# Overview of the calculated work function and density of states near the Fermi level of films with (10-10) faces

The work function and density of states near the Fermi level of 13 films with (10-10) faces are listed in the table below. All values were calculated with PBE in GPAW. The calculations were carried out on structures that had already been relaxed with PBEsol.

| crystal | crystal structure | film | work function (eV) | DOS within 0.2 eV of the Fermi level (states/eV per atom) |
|---|---|---|---|---|
| Y(10-10) | hcp | 15.6 Å | 3.29 | 1.906 |
| Hf(10-10) | hcp | 5.5 Å | 3.98 | 1.453 |
| Zr(10-10) | hcp | 13.8 Å | 3.77 | 1.272 |
| VSe(10-10) | NiAs type | 6.3 Å | 4.45 | 0.966 |
| SrMg2(10-10) | P6_3/mmc | 5.6 Å | 2.73 | 0.851 |
| TiNbC2(10-10) | R-3m | 4.5 Å | 4.11 | 0.713 |
| CoCu(10-10) | P-3m1 | 8.6 Å | 4.13 | 0.684 |
| CdAuSn2(10-10) | P-3m1 | 11.7 Å | 4.03 | 0.380 |
| SiC(10-10) | NiAs type | 12.4 Å | 5.91 | 0.346 |
| LiC6(10-10) | P6/mmm | 7.5 Å | 5.55 | 0.317 |
| MoB2(10-10) | P6_3/mmc | 10.1 Å | 4.37 | 0.304 |
| Al9Cu7Ag2(10-10) | – | 7 Å, Ag at the surface | 4.29 | 0.302 |
| Al3Pt2(10-10) | – | 11 Å, Al at the surface | 4.70 | 0.291 |

Values of the density of states near the Fermi level range from 0.291 states/eV per atom for Al3Pt2(10-10) to 1.906 states/eV per atom for Y(10-10). Across the table, a higher density of states near the Fermi level mostly coincides with a smaller work function. An exception to this tendency is provided by VSe(10-10) and CdAuSn2(10-10): VSe(10-10) has the higher density of states near the Fermi level of the two (0.966 states/eV per atom against 0.380 states/eV per atom), yet its work function (4.45 eV) is larger than that of CdAuSn2(10-10) (4.03 eV). Hf(10-10) and SrMg2(10-10) likewise run counter to the trend, since for Hf(10-10) a higher density of states near the Fermi level (1.453 states/eV per atom versus 0.851 states/eV per atom) is accompanied by a larger work function (3.98 eV versus 2.73 eV).